Table: band gaps of crystals that contain magnesium

The following table covers 9 crystals that contain magnesium. It shows their calculated band gaps, obtained with G0W0@PBEsol in VASP 6.6.1. The atomic positions and cell shapes had already been relaxed with PBE. The present calculations start from those structures. One column needs no calculation at all. The mean atomic mass comes straight from the chemical formula.

```
crystal           structure  band gap (eV)  mean atomic mass (u)
MgZnTe2               P-4m2          2.375                  86.2
MgZnW2O8                 P2          4.680                  48.8
Mg2SeS                P-4m2          4.192                  39.9
Mg2HfGeO6                R3          5.730                  39.6
MgSnO3     cubic perovskite          2.109                  38.2
MgZn3O4                Amm2          2.514                  35.6
MgZn3O4                  Cm          2.734                  35.6
CaMgF4               P4/mmm          9.746                  23.4
MgAl2C2               P-3m1          2.453                  20.5
```

Knowing the mean atomic mass of a crystal here tells us little about its band gap. The two are not clearly related. The largest band gap in this set belongs to CaMgF4, and the smallest band gap belongs to MgSnO3. Their values are 9.746 eV and 2.109 eV.